**Distance to the site's neighbours, gap between filled and empty levels and change in volume per atom of point defects in crystals that contain calcium**

Calculations with r2SCAN in the unnamed plane-wave code give the distance to the site's neighbours, gap between filled and empty levels and change in volume per atom of the 11 point defects in crystals that contain calcium listed here.

| crystal | crystal structure | defect | mean distance to neighbours (Å) | gap between filled and empty levels (eV) | change in volume (%) |
|---|---|---|---|---|---|
| CaTiGeO5 | C2/c | Bi-doped, cell of 32 atoms | 2.09 | 0.462 | 2.359 |
| CaCO3 | R-3c | N-doped, cell of 40 atoms | 1.31 | 2.318 | 0.624 |
| Ca5P8 | C2/m | K-doped, cell of 26 atoms | 3.18 | 0.000 | 2.033 |
| CaMoO4 | I4_1/a | Sc-doped, cell of 48 atoms | 2.27 | 0.000 | −2.727 |
| Ca3SnO | Pm-3m | Ge-doped, cell of 40 atoms | 3.37 | 0.158 | −0.856 |
| CaGe2O5 | P-1 | In-doped, cell of 32 atoms | 2.12 | 0.000 | 4.528 |
| Ca2Be4As3P | Cm | Se-doped, cell of 50 atoms | 2.43 | 0.000 | −0.008 |
| Ca4In4SbAs3 | R3m | P-doped, cell of 48 atoms | 2.96 | 0.061 | −1.248 |
| Ca2NbBiO6 | Amm2 | La-doped, cell of 40 atoms | 2.37 | 1.099 | 2.497 |
| Ca2AsH | P4/mmm | P-doped, cell of 32 atoms | 3.03 | 0.020 | −0.709 |
| CaSiO3 | cubic perovskite | Bi-doped, cell of 40 atoms | 2.04 | 0.000 | 9.103 |

In this table, the distance to the site's neighbours and the gap between filled and empty levels show no clear relation to each other.